## Calculated minimum optical phonon frequency and volume per atom for crystals of space group P4/mmm that contain oxygen

Here we look at 12 crystals of space group P4/mmm that contain oxygen. For each one the table gives minimum optical phonon frequency and volume per atom, calculated with PET-OMAD-S using UPET 0.3.1.

| crystal | min. optical phonon at Γ (cm⁻¹) | volume per atom (Å³) |
|---|---|---|
| Ba2TaGaO6 | 90 | 13.16 |
| Ba2VInO6 | −421 | 13.50 |
| SrCuO2 | 142 | 12.93 |
| Sr2VInO6 | −393 | 12.74 |
| Ba2TiMoO6 | 103 | 12.76 |
| CaCuO2 | 129 | 11.48 |
| Ba2InPO6 | −617 | 13.12 |
| SrCaTi2O6 | −127 | 11.54 |
| WSO6 | −710 | 11.92 |
| Ba2NbInO6 | −179 | 14.30 |
| YCd4SbO4 | 45 | 17.55 |
| VInPb2O6 | −407 | 12.91 |

For the minimum optical phonon frequency, the two ends of the range are SrCuO2 and WSO6. SrCuO2 sits at the top with 142 cm⁻¹, and WSO6 sits at the bottom with −710 cm⁻¹. Put the minimum optical phonon frequency column next to the volume per atom column and no pattern appears. In this set there is no clear link between them.

Some frequencies in the table are negative. By convention, these are imaginary frequencies, and they show that the structure is not stable in the form given here.